### Nitrogen-doped crystals, gap between filled and empty levels and change in volume per atom

For each of 8 nitrogen-doped crystals, the gap between filled and empty levels and change in volume per atom were calculated with PBEsol, using the unnamed code, and are entered in the table.

| crystal | crystal structure | defect | gap between filled and empty levels (eV) | change in volume (%) |
|---|---|---|---|---|
| MgCdSeS | Pmm2 | N-doped, cell of 32 atoms | 0.00 | −3.128 |
| HfSiC2 | P3m1 | N-doped, cell of 36 atoms | 0.00 | −0.341 |
| Al3In5Sb6P2 | Pm | N-doped, cell of 32 atoms | 0.00 | −3.691 |
| CdSO4 | Pmn2_1 | N-doped, cell of 24 atoms | 0.54 | 0.290 |
| Si3GeO8 | Cmmm | N-doped, cell of 48 atoms | 0.55 | 0.406 |
| InBO3 | R-3c | N-doped, cell of 40 atoms | 1.03 | 0.540 |
| CsIO3 | R3m | N-doped, cell of 45 atoms | 0.41 | 0.150 |
| HgS | zinc blende | N-doped, cell of 32 atoms | 0.00 | −2.906 |

The 4 crystals that contain oxygen have a mean gap between filled and empty levels of 0.63 eV, the others one of 0.00 eV. The gap between filled and empty levels broadly follows the change in volume per atom: a larger change in volume per atom usually comes with a larger gap between filled and empty levels.